# Crystals that contain sulfur: band gaps

The values in the following table, the band gaps of 8 crystals that contain sulfur, were obtained from G0W0@PBE calculations in VASP. The crystal structures had been relaxed beforehand with a different method, rVV10. The mean atomic mass needs no calculation of the crystal, since it follows from the formula alone.

| crystal | mean atomic mass (u) | band gap (eV) |
|---|---|---|
| ZrPdS4 (P2/m) | 54.31 | 0.70 |
| Ge2SeS (P2_1/m) | 64.07 | 1.49 |
| GeSnSeS (Pm) | 75.59 | 1.00 |
| Ge4SeS3 (R3m) | 58.21 | 0.58 |
| WMoS4 (P-6m2) | 68.01 | 1.42 |
| SnSeS (P3m1) | 76.58 | 1.18 |
| Ge4Se3S (R3m) | 69.94 | 0.50 |
| WMoSe2S2 (P-6m2) | 83.64 | 1.22 |

Knowing the band gap of one of these crystals tells us little about its mean atomic mass. The largest band gap belongs to Ge2SeS (1.49 eV) and the smallest to Ge4Se3S (0.50 eV).